Each row of the table belongs to one of 17 crystals of three elements and shows its shear modulus, longitudinal speed of sound and bulk modulus, as UPET calculates them with PET-OMat-S.

| crystal | structure | shear modulus (GPa) | longitudinal speed of sound (km/s) | bulk modulus (GPa) |
|---|---|---|---|---|
| MgZnSe2 | P3m1 | 19.59 | 4.296 | 48.84 |
| GeSn4C3 | P-4m2 | 42.72 | 4.753 | 84.89 |
| HfTiAg | I4mm | 43.95 | 4.110 | 105.19 |
| Ga3CoCu | P3m1 | 58.98 | 4.996 | 110.51 |
| Co2CuAg3 | P2/m | 28.56 | 3.963 | 111.09 |
| RbRu2O6 | Fd-3m | 74.15 | 6.644 | 115.65 |
| MnAs2O6 | P-31m | 65.12 | 6.558 | 130.46 |
| NiPd2Sn | P4/mmm | 58.08 | 4.649 | 150.43 |
| TaNbAs2 | Cm | 89.90 | 5.393 | 168.28 |
| ZrTa3Si4 | Pm | 101.94 | 5.746 | 185.88 |
| AgRhIr2 | P3m1 | 87.69 | 4.475 | 210.59 |
| AlIrMo2 | P4/mmm | 100.72 | 5.657 | 226.71 |
| ZrV6N7 | R-3 | 38.83 | 6.831 | 240.69 |
| Ni2CuIr3 | P3m1 | 102.11 | 4.879 | 243.05 |
| TaMoN | P3m1 | 77.68 | 5.319 | 247.04 |
| HfNb2N3 | P2/m | 96.42 | 6.295 | 266.87 |
| Ti2MoN3 | Immm | 110.64 | 8.011 | 277.67 |

In most cases, a crystal with a higher shear modulus also shows a higher bulk modulus. The tendency does not hold for RbRu2O6 and ZrV6N7. Although RbRu2O6 has a higher shear modulus (74.15 GPa against 38.83 GPa), its bulk modulus is lower than that of ZrV6N7 (115.65 GPa against 240.69 GPa).

The 4 crystals that contain nitrogen have a mean bulk modulus of 258.07 GPa, the others a mean of 145.51 GPa. The bulk modulus ranges from 48.84 GPa for MgZnSe2 to 277.67 GPa for Ti2MoN3.